Minimum direct gap and volume per atom of crystals that contain scandium

What follows are the calculated minimum direct gap and volume per atom of 9 crystals that contain scandium. The method was rVV10, and the program was Quantum ESPRESSO 7.5.

```
crystal             minimum direct gap (eV)  volume per atom (Å³)
ScInN2 (R-3m)                         2.139                  12.4
Sc2TiPbO6 (R32)                       1.826                  13.1
ScAl2InN4 (P-42m)                     2.363                  13.0
Sc2Ge2Se2S3 (P3m1)                    0.990                  22.5
Sc3GeSbSe7 (P3m1)                     0.902                  25.4
ScGe2SbSe5 (P3m1)                     0.673                  25.1
ScPbPI2 (P-6m2)                       0.783                  38.8
ScAlN2 (R-3m)                         2.606                  10.2
Sc2Ge2Se5 (P-3m1)                     0.836                  24.3
```

- In most cases, the crystals with the larger volume per atom show the smaller minimum direct gap.
- ScAl2InN4 and ScInN2 break the pattern. The volume per atom of ScAl2InN4, 13.0 Å³, is larger than the 12.4 Å³ of ScInN2. Even so, its minimum direct gap is larger: 2.363 eV against 2.139 eV.
- At the top of the minimum direct gap scale sits ScAlN2, with 2.606 eV. At the bottom sits ScGe2SbSe5, with 0.673 eV.